### Crystals of space group I4/mmm: net spin moment per atom and Fermi velocity

The table lists the net spin moment per atom and Fermi velocity of 14 crystals of space group I4/mmm. All values were calculated with WC in FLEUR. The crystal structures had been relaxed with PBEsol before these calculations.

| crystal | net moment per atom (μB) | mean Fermi velocity (×10⁵ m/s) |
|---|---|---|
| Fe2CoNi | 1.7 | 2.550 |
| MnAu2 | 1.3 | 8.020 |
| Co3Ni | 1.4 | 3.086 |
| Fe2Co | 1.6 | 2.491 |
| CoCu2 | 0.5 | 3.577 |
| FeNi2 | 1.2 | 3.610 |
| Fe2Pd | 1.9 | 3.498 |
| VPt3 | 0.1 | 3.009 |
| Fe2Ni | 1.8 | 3.546 |
| TiAu2 | 0.1 | 2.137 |
| Fe2CoPd | 1.8 | 3.245 |
| Co2NiCu | 1.0 | 2.660 |
| Fe2CoPt | 1.8 | 3.011 |
| VCd3 | 0.8 | 3.386 |

- The highest Fermi velocity here is 8.020 ×10⁵ m/s, for MnAu2. The lowest is 2.137 ×10⁵ m/s, for TiAu2.
- Knowing the Fermi velocity of a crystal in this table says little about its net spin moment per atom.
- Fe2CoNi 2.550 ×10⁵ m/s, Fe2CoPd 3.245 ×10⁵ m/s, Fe2CoPt 3.011 ×10⁵ m/s: one element is replaced by the one below it in the same group. The Fermi velocity follows no single direction.
- The Fermi velocity hardly separates CoCu2 (3.577 ×10⁵ m/s) from Fe2Ni (3.546 ×10⁵ m/s). The net spin moment per atom does, with 0.5 μB against 1.8 μB.